Computed minimum direct gap, density and mean nearest-neighbour distance for selected crystals that contain phosphorus

The values in the table were not taken from experiment but calculated with LDA in SIESTA: they gave the minimum direct gap, density and mean nearest-neighbour distance of 9 crystals that contain phosphorus. The column for mean atomic mass did not come from the calculations. It was worked out from the formula.

| crystal | structure | mean atomic mass (u) | minimum direct gap (eV) | density (g/cm³) | mean nearest-neighbour distance (Å) |
|---|---|---|---|---|---|
| Ga3In2P5 | R3m | 59.4 | 0.88 | 4.5 | 2.3818 |
| SrZn2P2 | P-3m1 | 56.1 | 0.98 | 4.8 | 2.5388 |
| AlGa2AsP2 | P3m1 | 50.5 | 1.38 | 4.0 | 2.3645 |
| Al4As3P | Amm2 | 45.5 | 1.34 | 3.4 | 2.4090 |
| Al2InP3 | P3m1 | 43.6 | 1.97 | 3.3 | 2.3827 |
| Ga4B3P7 | Cm | 37.7 | 0.58 | 3.9 | 2.0936 |
| Li2CuPS4 | I-4 | 29.6 | 2.03 | 2.8 | 2.1718 |
| SiPN3 | Amm2 | 20.2 | 1.29 | 3.1 | 1.6620 |
| LiBeP | P4/nmm | 15.6 | 1.56 | 2.1 | 2.3095 |

Reading down the column, we found the largest mean nearest-neighbour distance for SrZn2P2 (2.5388 Å) and the smallest mean nearest-neighbour distance for SiPN3 (1.6620 Å). As a rule, though not without exceptions, the crystals with the higher mean atomic mass were also those with the larger mean nearest-neighbour distance. Comparing Ga3In2P5 with Al4As3P gave a counterexample. The mean atomic mass of Ga3In2P5, 59.4 u, was higher than that of Al4As3P, 45.5 u, whereas its mean nearest-neighbour distance, 2.3818 Å, was smaller than the 2.4090 Å found for Al4As3P.